### Maximum gap near the Fermi level and maximum atomic spin moment computed for zinc-doped crystals that contain oxygen

Listed below are 9 zinc-doped crystals that contain oxygen together with their maximum gap near the Fermi level and maximum atomic spin moment. All values were obtained from PBE calculations performed in VASP.

| crystal | crystal structure | defect | max. gap near the Fermi level (eV) | max. spin moment of an atom (μB) |
|---|---|---|---|---|
| AlGa2InO6 | Cm | Zn-doped, cell of 30 atoms | 2.058 | 0.180 |
| In2O3 | Ia-3 | Zn-doped, cell of 40 atoms | 0.817 | 0.083 |
| AlNi2SbO6 | R3 | Zn-doped, cell of 40 atoms | 0.841 | 1.488 |
| ScAlMgO4 | R3m | Zn-doped, cell of 28 atoms | 3.862 | 0.181 |
| VAlO4 | I-4m2 | Zn-doped, cell of 30 atoms | 0.668 | 0.141 |
| LuAlO3 | R3m | Zn-doped, cell of 35 atoms | 3.361 | 0.145 |
| GaInO3 | P6_3/mmc | Zn-doped, cell of 30 atoms | 1.180 | 0.134 |
| LiSn2BiO6 | R3 | Zn-doped, cell of 40 atoms | 2.514 | 0.050 |
| NbFeO4 | I-4m2 | Zn-doped, cell of 48 atoms | 0.350 | 3.740 |

Values of the maximum atomic spin moment lie between 0.050 μB, for Zn-doped LiSn2BiO6, and 3.740 μB, for Zn-doped NbFeO4. The maximum gap near the Fermi level does not follow the maximum atomic spin moment in any evident way within this set. A similar maximum atomic spin moment does not imply a similar maximum gap near the Fermi level: Zn-doped AlGa2InO6 (0.180 μB, 2.058 eV) and Zn-doped ScAlMgO4 (0.181 μB, 3.862 eV) are an example.